I ran 8 crystals that contain silicon through SevenNet 0.13.0 at the SevenNet-l3i5 level. The table gives their formation energy and mean nearest-neighbour distance. The mean atomic mass column comes straight from the formula, not from the calculations.

```
crystal,structure,formation energy (eV/atom),mean nearest-neighbour distance (Å),mean atomic mass (u)
Ru4SiGe,P-6m2,-0.18,2.50,84
HfNi2Si,Pmma,-0.64,2.44,81
Si8Ge3Sn,P3m1,0.07,2.41,47
ZrMoSiC,R3m,-0.53,2.31,57
Si5C,Cmc2_1,0.26,2.07,25
Hf2TiSiO8,I-4m2,-3.19,1.79,47
ZrTiSi2O8,I-4m2,-2.92,1.71,27
Si2GeO6,C222,-2.37,1.64,25
```

Mean atomic mass and mean nearest-neighbour distance tend to go together. Where the mean atomic mass is higher, the mean nearest-neighbour distance is usually larger too. Si5C and ZrTiSi2O8 are a counterexample. With 27 u against 25 u, ZrTiSi2O8 has the higher mean atomic mass. But its mean nearest-neighbour distance is smaller: 1.71 Å, against 2.07 Å for Si5C. For mean nearest-neighbour distance, Ru4SiGe is at the top with 2.50 Å. Si2GeO6 is at the bottom with 1.64 Å.